For 12 crystals of four elements, the effective electron mass, minimum direct gap and effective hole mass were calculated with PW91 using SIESTA, and the results are collected in the table below. Each structure had already been relaxed with PBEsol, and these calculations were performed on the resulting geometries. Unlike the other columns, the mean atomic mass is taken from the formula rather than from the calculations.

| crystal | structure | mean atomic mass (u) | electron mass (mₑ) | minimum direct gap (eV) | hole mass (mₑ) |
|---|---|---|---|---|---|
| TaNbAl2O8 | Cm | 38.0 | 1.422 | 3.8 | 2.7 |
| Ba2ScTaO6 | P4/mmm | 59.7 | 0.434 | 1.2 | 1.6 |
| BaSrZr2O6 | Amm2 | 50.3 | 0.577 | 3.5 | 1.3 |
| BaZrGa2O6 | P4/mmm | 46.4 | 0.604 | 2.2 | 1.1 |
| Li2LuBiS4 | C2/m | 65.8 | 0.380 | 2.4 | 0.8 |
| Sc2GaInO6 | P-3m1 | 37.0 | 0.297 | 2.2 | 0.7 |
| Al2GaInS6 | R3 | 43.1 | 0.170 | 1.8 | 0.6 |
| GaTlTeSe | Fmmm | 120.2 | 0.533 | 0.3 | 0.4 |
| Mg2Cd2Te3Se | C2 | 91.9 | 0.134 | 1.6 | 0.3 |
| AlGa4AsP4 | Imm2 | 50.5 | 0.317 | 1.5 | 0.2 |
| AlGa2AsP2 | P3m1 | 50.5 | 0.379 | 1.5 | 0.2 |
| Al2GaIn2As5 | Cm | 72.8 | 0.052 | 0.7 | 0.1 |

At 1.422 mₑ, the effective electron mass of TaNbAl2O8 exceeds that of every other entry, and at 0.052 mₑ, the effective electron mass of Al2GaIn2As5 is below all the rest. On balance, a larger effective electron mass goes with a larger effective hole mass in this set.

An exception is AlGa2AsP2 compared with Al2GaInS6: although the effective electron mass of AlGa2AsP2 is larger (0.379 mₑ against 0.170 mₑ), its effective hole mass is smaller (0.2 mₑ against 0.6 mₑ). Likewise, BaZrGa2O6 has a larger effective electron mass than Ba2ScTaO6 (0.604 mₑ and 0.434 mₑ respectively), whereas its effective hole mass, at 1.1 mₑ, is smaller than that of Ba2ScTaO6, at 1.6 mₑ. The 5 crystals that contain oxygen have a mean effective electron mass of 0.667 mₑ, against 0.281 mₑ for the rest.